Listed below are 21 crystals that contain gallium with their density, mean nearest-neighbour distance, formation energy and minimum direct gap, all calculated in VASP 6.6.1 with PBE+D3(BJ). Calculations of this kind do not show whether all of these crystals can be made, and some exist only on paper.

| crystal | structure | density (g/cm³) | mean nearest-neighbour distance (Å) | formation energy (eV/atom) | minimum direct gap (eV) |
|---|---|---|---|---|---|
| GaAgH4O4 | P2/m | 4.5 | 1.22 | -1.00 | 1.0 |
| AlGaIn4Se3S3 | Cm | 5.2 | 2.54 | -0.56 | 1.4 |
| TaGaCl8 | P2 | 3.2 | 2.24 | -1.33 | 2.8 |
| Ga4N3Cl3 | Cm | 3.7 | 1.97 | -0.60 | 2.1 |
| Ga3In5Te3Se5 | Cm | 5.5 | 2.62 | -0.39 | 0.2 |
| Ga4Se3S | Pm | 4.8 | 2.42 | -0.59 | 1.0 |
| GaIn3O6 | R3 | 7.0 | 2.06 | -1.69 | 1.4 |
| ScGaS3 | P3m1 | 3.3 | 2.35 | -1.39 | 1.3 |
| GaIn2Se3 | C2/m | 5.9 | 2.60 | -0.47 | 1.0 |
| HfGa2CdO6 | P-3m1 | 7.3 | 1.98 | -2.15 | 1.2 |
| Ga2SeS | P-3m1 | 4.5 | 2.41 | -0.63 | 1.2 |
| GaTlS2 | P3m1 | 5.8 | 2.48 | -0.40 | 0.3 |
| GaCuCl4 | P2/m | 3.6 | 2.40 | -0.88 | 0.7 |
| Ga4Se3S | P-6m2 | 4.8 | 2.43 | -0.59 | 0.8 |
| AlGaBN3 | P6_3mc | 3.1 | 1.73 | -0.18 | 1.6 |
| GaAlN2 | Pmn2_1 | 4.7 | 1.90 | -1.03 | 2.9 |
| GaAlSb2 | P-4m2 | 4.9 | 2.66 | -0.09 | 0.5 |
| AlGa2As3 | P3m1 | 4.7 | 2.46 | -0.34 | 0.8 |
| GaN | P6_3mc | 6.3 | 1.95 | -0.30 | 1.3 |
| GaTlS2 | P-6m2 | 5.8 | 2.48 | -0.40 | 0.3 |
| ZnGa2S4 | spinel | 4.3 | 2.37 | -0.74 | 1.6 |

- The largest minimum direct gap is found for GaAlN2 and the smallest for Ga3In5Te3Se5, with 2.9 eV and 0.2 eV.
- The minimum direct gap mostly falls as the mean nearest-neighbour distance rises across the table.
- Compared with GaAgH4O4, ZnGa2S4 has the larger mean nearest-neighbour distance (2.37 Å against 1.22 Å) and still the larger minimum direct gap (1.6 eV against 1.0 eV).
- The 4 crystals that contain nitrogen have a mean minimum direct gap of 2.0 eV. The others average 1.0 eV.